Young's modulus and Debye temperature of crystals that contain arsenic

Below are Young's modulus and Debye temperature of 15 crystals that contain arsenic. The values come from GFN1-xTB calculations run in tblite 0.8.0.

| crystal | Young's modulus (GPa) | elastic Debye temperature (K) |
|---|---|---|
| Ga2InAs3 (P6_3mc) | 65 | 245.1 |
| Al8AsP7 (Cm) | 94 | 461.0 |
| In7As2P5 (C2) | 57 | 231.5 |
| AlGa5As6 (Cm) | 74 | 283.6 |
| Al4Ga2AsP5 (Cm) | 93 | 412.1 |
| Ga4SbAsP2 (Cm) | 80 | 300.7 |
| B6AsP5 (Cm) | 314 | 900.4 |
| Al2AsP (Pmmm) | 89 | 380.0 |
| Al2Ga4As3P3 (C2) | 84 | 337.9 |
| Ga3AlAs4 (P3m1) | 73 | 285.1 |
| AlIn4AsP4 (Imm2) | 62 | 259.5 |
| In2AsP (C2) | 51 | 213.7 |
| B4AsP3 (Amm2) | 313 | 868.5 |
| In3AsP2 (C222_1) | 57 | 231.2 |
| AlGa2As3 (C222) | 74 | 288.8 |

- Debye temperature ranges from 213.7 K for In2AsP to 900.4 K for B6AsP5.
- A higher Debye temperature generally goes with a higher Young's modulus, though not in every case.
- The tendency does not hold for Ga3AlAs4 and AlGa5As6. Despite a higher Debye temperature (285.1 K against 283.6 K), Ga3AlAs4 has a lower Young's modulus, 73 GPa against 74 GPa.
- Mean Debye temperature: 236.2 K for the 5 crystals that contain indium, 451.8 K for the rest.